# Effective hole mass, formation energy, band gap and effective electron mass for a set of crystals that contain caesium

Below, 9 crystals that contain caesium are listed together with their effective hole mass, formation energy, band gap and effective electron mass. All values were obtained from calculations with r2SCAN in VASP.

```
crystal       structure  hole mass (mₑ)  formation energy (eV/atom)  band gap (eV)  electron mass (mₑ)
CsPbIF2          P4/mmm            0.28                       −2.09           2.48                 0.2
Cs2Pb2Br3Cl3       Fmmm            0.20                       −1.67           2.11                 0.2
CsPbBr2Cl        P4/mmm            0.19                       −1.64           2.10                 0.2
Cs2Pb2I5Br       I4/mmm            0.16                       −1.36           1.73                 0.2
Cs2AgAuBr5Cl       Fmm2            0.33                       −1.22           0.63                 0.3
CsGeI2Br           Pmmm            0.33                       −1.10           1.76                 0.2
CsPt2S3            R-3m            1.34                       −0.85           1.46                 0.5
CsPt2Te3           R-3m            0.79                       −0.73           0.84                 0.3
CsZnSb            P-6m2            0.14                       −0.51           0.78                 0.1
```

In most cases, the formation energy is lower where the band gap is larger. The tendency is not followed by CsPt2S3 and Cs2AgAuBr5Cl. Although the band gap of CsPt2S3 is larger (1.46 eV against 0.63 eV), its formation energy is higher than that of Cs2AgAuBr5Cl (−0.85 eV/atom against −1.22 eV/atom).

The 4 crystals that contain lead have a mean band gap of 2.10 eV, against 1.09 eV for the remaining ones. Among the crystals listed, CsPbIF2 has the largest band gap, at 2.48 eV, and Cs2AgAuBr5Cl the smallest, at 0.63 eV.